## Point defects in crystals that contain vanadium and their distance to the site's neighbours, maximum gap near the Fermi level and maximum atomic spin moment

For 18 point defects in crystals that contain vanadium, the distance to the site's neighbours, maximum gap near the Fermi level and maximum atomic spin moment were calculated with r2SCAN, using the unnamed code. The results are given in the following table.

\begin{tabular}{lrrrrr}
\hline
crystal & crystal structure & defect & mean distance to neighbours (Å) & max. gap near the Fermi level (eV) & max. spin moment of an atom (μB) \\
\hline
Sr3V2O8 & R-3m & Hf-doped, cell of 26 atoms & 1.9146 & 3.602 & 0.24 \\
Ba3V2O8 & R-3m & Hf-doped, cell of 26 atoms & 1.9352 & 3.400 & 0.39 \\
LaVO4 & I4\_1/amd & 25\% W & 1.7886 & 3.137 & 0.20 \\
YVO4 & I4\_1/a & Ti-doped, cell of 24 atoms & 1.8312 & 2.928 & 0.19 \\
LuVO4 & I4\_1/a & Ti-doped, cell of 24 atoms & 1.8329 & 2.731 & 0.16 \\
BiVO4 & I4\_1/amd & 25\% W & 1.7761 & 2.691 & 0.34 \\
CaV2O6 & C2/m & Sn-doped, cell of 27 atoms & 2.0025 & 1.830 & 0.84 \\
TaNb2VO10 & Amm2 & 25\% Ti & 1.8934 & 1.555 & 0.25 \\
NbVO5 & Cm & Hf-doped, cell of 28 atoms & 2.0598 & 1.081 & 0.74 \\
VS2O8 & R3 & F-doped, cell of 33 atoms & 1.6676 & 0.868 & 1.45 \\
MgV2O6 & Amm2 & N-doped, cell of 36 atoms & 1.6712 & 0.840 & 0.52 \\
V2O5 & C2/c & 5\% N & 1.8550 & 0.832 & 0.71 \\
LiVMnO4 & Cmcm & 6.25\% N & 1.7919 & 0.669 & 4.00 \\
Ca2VO3 & C2/m & Ti-doped, cell of 48 atoms & 2.2162 & 0.641 & 2.32 \\
VCr2AlO6 & R3 & Sn-doped, cell of 40 atoms & 2.0534 & 0.571 & 2.48 \\
CaV2O5 & Pmmn & Cr-doped, cell of 32 atoms & 1.6858 & 0.537 & 1.68 \\
CaVO2 & C2/m & Ti-doped, cell of 32 atoms & 2.1944 & 0.450 & 2.29 \\
Ta2VO6 & P4\_2/mnm & Sb-doped, cell of 36 atoms & 2.2074 & 0.448 & 2.01 \\
\hline
\end{tabular}

The maximum atomic spin moment and the maximum gap near the Fermi level tended to move in opposite directions: where the maximum atomic spin moment was larger, the maximum gap near the Fermi level was usually smaller. This did not hold for LiVMnO4 with 6.25% N and Sb-doped Ta2VO6. The maximum atomic spin moment of LiVMnO4 with 6.25% N, 4.00 μB, exceeded that of Sb-doped Ta2VO6, 2.01 μB, but the maximum gap near the Fermi level of LiVMnO4 with 6.25% N was larger, at 0.669 eV against 0.448 eV. The tendency was also broken by Hf-doped Sr3V2O8, whose maximum atomic spin moment of 0.24 μB was larger than the 0.16 μB of Ti-doped LuVO4, even though its maximum gap near the Fermi level was larger, at 3.602 eV compared with 2.731 eV for Ti-doped LuVO4.